The following table holds calculated values of the lattice parameters c for 10 crystals with the wurtzite structure. The calculations were done with SevenNet-0 in SevenNet. The column with the mean atomic mass is given by the formula alone and is not a calculated result.

| crystal | c (Å) | mean atomic mass (u) |
|---|---|---|
| GaSb | 7.19 | 95.7 |
| CuI | 7.01 | 95.2 |
| MgSe | 6.92 | 51.6 |
| CdS | 6.86 | 72.2 |
| GaAs | 6.68 | 72.3 |
| SiGe | 6.59 | 50.4 |
| GaP | 6.37 | 50.3 |
| NbN | 6.14 | 53.5 |
| InC | 5.91 | 63.4 |
| GaN | 5.24 | 41.9 |

The lattice parameter c ranges from 5.24 Å for GaN to 7.19 Å for GaSb. A tendency can be seen for the lattice parameter c to be larger where the mean atomic mass is higher. An exception is seen with InC and SiGe: InC has the higher mean atomic mass (63.4 u against 50.4 u), yet its lattice parameter c (5.91 Å) is smaller than that of SiGe (6.59 Å). When one element is exchanged for heavier members of the same group, as in GaN 5.24 Å, GaP 6.37 Å, GaAs 6.68 Å, GaSb 7.19 Å, the lattice parameter c rises at each step.